# Computed minimum direct gaps of crystals of four elements

For 7 crystals of four elements, the table reports the minimum direct gaps. These are calculated values: GPAW 26.7.0 was used with PBE+D3(BJ) throughout. Before these calculations, all structures were relaxed with a different method, PBEsol. The column with the mean atomic mass is derived from the formula of each crystal rather than calculated.

\begin{tabular}{lrrr}
\hline
crystal & structure & mean atomic mass (u) & minimum direct gap (eV) \\
\hline
SrBiBrO2 & Cmcm & 81.70 & 3.49 \\
MgCd2HgSe4 & Cm & 95.70 & 0.66 \\
Na2SnPbI6 & P4/mmm & 113.33 & 0.53 \\
K2Na2Br2O & I4/mmm & 42.85 & 1.20 \\
CdHgSnSe4 & I-4 & 106.80 & 0.44 \\
K2BiSbF12 & Cmmm & 39.81 & 3.32 \\
MgZnCd2Se4 & P3m1 & 78.80 & 1.06 \\
\hline
\end{tabular}

The minimum direct gap ranges from 0.44 eV for CdHgSnSe4 to 3.49 eV for SrBiBrO2. There is a tendency, with some exceptions, for the minimum direct gap to be smaller in crystals where the mean atomic mass is higher. Compare SrBiBrO2 with K2Na2Br2O. Although SrBiBrO2 has the higher mean atomic mass (81.70 u, against 42.85 u for K2Na2Br2O), its minimum direct gap of 3.49 eV is larger than the 1.20 eV of K2Na2Br2O. The 3 crystals that contain selenium have a mean minimum direct gap of 0.72 eV, and the others one of 2.13 eV.